### Calculated minimum optical phonon frequency, density and maximum zone-centre phonon frequency without LO shift of crystals of space group P4/mmm

For 8 crystals of space group P4/mmm, the minimum optical phonon frequency, density and maximum zone-centre phonon frequency without LO shift were computed with vdW-DF-C09 using SIESTA, and the results are collected in the following table.

| crystal | min. optical phonon at Γ (cm⁻¹) | density (g/cm³) | max. phonon at Γ, no LO shift (cm⁻¹) |
|---|---|---|---|
| YH2F | −229.26 | 2.4 | 1431.3 |
| BaPd2Sb2 | 53.24 | 7.9 | 191.1 |
| InCuAu2 | 63.48 | 14.0 | 177.5 |
| InNiAu2 | 65.41 | 14.3 | 187.0 |
| InAu2Pd | 80.63 | 14.7 | 171.5 |
| ZrHfB2 | 142.03 | 8.5 | 555.4 |
| PdPt | 142.92 | 16.9 | 214.1 |
| V2CN | 199.50 | 6.1 | 619.7 |

The maximum zone-centre phonon frequencies without LO shift roughly run against the densities, with the lower maximum zone-centre phonon frequencies without LO shift found mostly among the crystals of higher density. A counterexample is PdPt, whose density (16.9 g/cm³) is higher than that of InCuAu2 (14.0 g/cm³) but whose maximum zone-centre phonon frequency without LO shift (214.1 cm⁻¹) is higher than the value for InCuAu2 (177.5 cm⁻¹). The 3 crystals that contain indium have a mean density of 14.3 g/cm³, against 8.4 g/cm³ for the rest. The densities range from 2.4 g/cm³ for YH2F to 16.9 g/cm³ for PdPt.

Imaginary phonon frequencies are listed in the table as negative numbers. Where such a value appears, the structure is not stable in the form given.